The table below lists the gap between filled and empty levels, maximum shift of a host atom, defect formation energy and outward shift of the neighbours of 9 point defects in crystals that contain arsenic, all calculated with r2SCAN in the unnamed code.

```
crystal      crystal structure                                                defect  gap between filled and empty levels (eV)  max. shift of a host atom (Å)  defect formation energy (eV)  mean outward shift of neighbours (Å)
Al2AsP                    P3m1      P-on-Al antisite (site 3 of 6), cell of 48 atoms                                     0.297                          0.058                           3.1                                 0.053
Al2InAs2P                 P3m1     P-on-As antisite (next to 4 Al), cell of 54 atoms                                     1.818                          0.062                          -0.1                                -0.059
In6As5P                     Cm      P-on-As antisite (site 4 of 5), cell of 36 atoms                                     0.235                          0.066                           0.1                                -0.061
RuAs2                     Pnnm                          Ru vacancy, cell of 23 atoms                                     0.024                          0.151                           3.3                                -0.061
Ga4Sb2AsP                   Pm      P-on-Ga antisite (site 1 of 4), cell of 32 atoms                                     0.000                          0.189                           2.3                                 0.039
Al5As2P3                 I-4m2      Al-on-P antisite (site 1 of 2), cell of 50 atoms                                     0.431                          0.204                           4.6                                 0.170
AgBiAsI                    R3m                    Bi-on-I antisite, cell of 28 atoms                                     0.000                          0.277                           1.9                                -0.172
Al2Ga3Sb4As               Imm2            Sb vacancy (site 1 of 4), cell of 49 atoms                                     0.000                          0.684                           3.4                                -0.167
GaIn2SbAs2                P3m1  Sb vacancy (next to 3 Ga and 1 In), cell of 35 atoms                                     0.000                          2.883                           2.6                                -0.693
```

Where the gap between filled and empty levels is larger, the maximum shift of a host atom is mostly smaller, though not in every case. Compare the Al-on-P antisite in Al5As2P3 and the P-on-As antisite in In6As5P. Although the Al-on-P antisite in Al5As2P3 has the larger gap between filled and empty levels (0.431 eV, with 0.235 eV for the P-on-As antisite in In6As5P), its maximum shift of a host atom is larger, at 0.204 Å against 0.066 Å.

The energies listed are for neutral defects, referenced to the pure elements for the atoms added or removed.